# Results for point defects in crystals that contain nickel: maximum atomic spin moment, density of states near the Fermi level and change in volume per atom

The table below lists the maximum atomic spin moment, density of states near the Fermi level and change in volume per atom of 10 point defects in crystals that contain nickel, calculated with r2SCAN in the unnamed code.

```
crystal,crystal structure,defect,max. spin moment of an atom (μB),DOS within 0.4 eV of the Fermi level (states/eV per atom),change in volume (%)
CoNiB,Ima2,25% Mn,3.125,0.7,2.499
Co5Ni4,I4/mmm,"Pd-doped, cell of 27 atoms",1.984,0.9,1.685
NiPt3,Cu3Au type,"Ru-doped, cell of 32 atoms",1.650,1.1,0.662
Fe3CoNi4Pd4,Pmm2,16.7% Mn,3.731,0.6,0.540
Sc5Co4Ni,P4/mmm,"Fe-doped, cell of 40 atoms",2.152,0.5,0.398
MnNi3,Cu3Au type,"Ti-doped, cell of 32 atoms",3.658,0.6,0.387
Ni4PdPt2,R3m,6.25% Al,1.062,0.8,0.183
FeNi,C2,5.56% Co,3.017,0.7,-0.233
MnNi3O4,P2/m,"Fe-doped, cell of 32 atoms",4.085,0.1,-0.412
InNi3,Cu3Au type,"Al-doped, cell of 32 atoms",0.376,0.7,-1.613
```

As the density of states near the Fermi level becomes higher, the maximum atomic spin moment mostly becomes smaller, with some exceptions. Pd-doped Co5Ni4 and Al-doped InNi3 go against this tendency. The density of states near the Fermi level is higher for Pd-doped Co5Ni4 (0.9 states/eV per atom) than for Al-doped InNi3 (0.7 states/eV per atom), whereas the maximum atomic spin moment of Pd-doped Co5Ni4, 1.984 μB, is larger than that of Al-doped InNi3, 0.376 μB. Ru-doped NiPt3 has the highest density of states near the Fermi level in the table, at 1.1 states/eV per atom, whereas the lowest density of states near the Fermi level belongs to Fe-doped MnNi3O4, at 0.1 states/eV per atom.